**Films with (110) faces: minimum direct gap, electron affinity and ionisation energy**

Each row is one of 6 films with (110) faces. The columns give the minimum direct gap, electron affinity and ionisation energy. These are calculated values, obtained with LDA in SIESTA 5.4.2. The structures used here come from an earlier relaxation with HSE06.

| crystal | crystal structure | film | minimum direct gap (eV) | electron affinity (eV) | ionisation energy (eV) |
|---|---|---|---|---|---|
| GaAlAs2(110) | I-42d | 18.0 Å | 1.296 | 4.27 | 5.193 |
| HfO2(110) | Pca2_1 | 7.2 Å | 4.035 | 2.11 | 6.013 |
| Cs4TlCl5(110) | I4 | 7.6 Å | 3.838 | 1.14 | 4.980 |
| TaNO(110) | P2_1/c | 3.5 Å | 1.782 | 4.22 | 5.901 |
| ScTaO4(110) | P2/c | 7.3 Å | 3.514 | 3.45 | 6.909 |
| CdSn4Se5(110) | I4/m | 13.2 Å | 0.767 | 4.00 | 4.472 |

Sorting by electron affinity roughly reverses the order by minimum direct gap. Crystals with a larger electron affinity mostly have a smaller minimum direct gap. Compare GaAlAs2(110) and CdSn4Se5(110). GaAlAs2(110) has the larger electron affinity, 4.27 eV against 4.00 eV. But its minimum direct gap is larger, 1.296 eV against 0.767 eV. The electron affinity is largest for GaAlAs2(110) and smallest for Cs4TlCl5(110). The values are 4.27 eV and 1.14 eV.